**Shear modulus, bulk modulus and density across crystals of space group P1 that contain antimony**

This entry collects the shear modulus, bulk modulus and density of 8 crystals of space group P1 that contain antimony. All values come from MACE-MPA-0 calculations run in MACE.

```
crystal         shear modulus (GPa)  bulk modulus (GPa)  density (g/cm³)
TaNbSb2O10                    73.80              118.43              6.5
TaSbO5                        81.17              181.58              6.4
Ga5SbAs2N2                    28.95               59.61              5.6
Al3GaIn6B2Sb12                18.83               46.59              5.2
Al3Ga2In6BSb12                19.63               45.70              5.2
AlGa2InSb4                    23.01               47.32              5.1
Ga6In2SbAsP6                  35.18               69.77              4.5
Al5SbAsP3                     40.12               85.13              3.1
```

There is a broad tendency for the bulk modulus to follow the shear modulus, so that a higher shear modulus mostly comes with a higher bulk modulus. Not every pair follows it, however. For Al3Ga2In6BSb12 the shear modulus is 19.63 GPa and for Al3GaIn6B2Sb12 it is 18.83 GPa, so Al3Ga2In6BSb12 has the higher shear modulus, but its bulk modulus of 45.70 GPa is lower than the 46.59 GPa found for Al3GaIn6B2Sb12. The highest shear modulus in the set belongs to TaSbO5 (81.17 GPa), and the lowest belongs to Al3GaIn6B2Sb12 (18.83 GPa).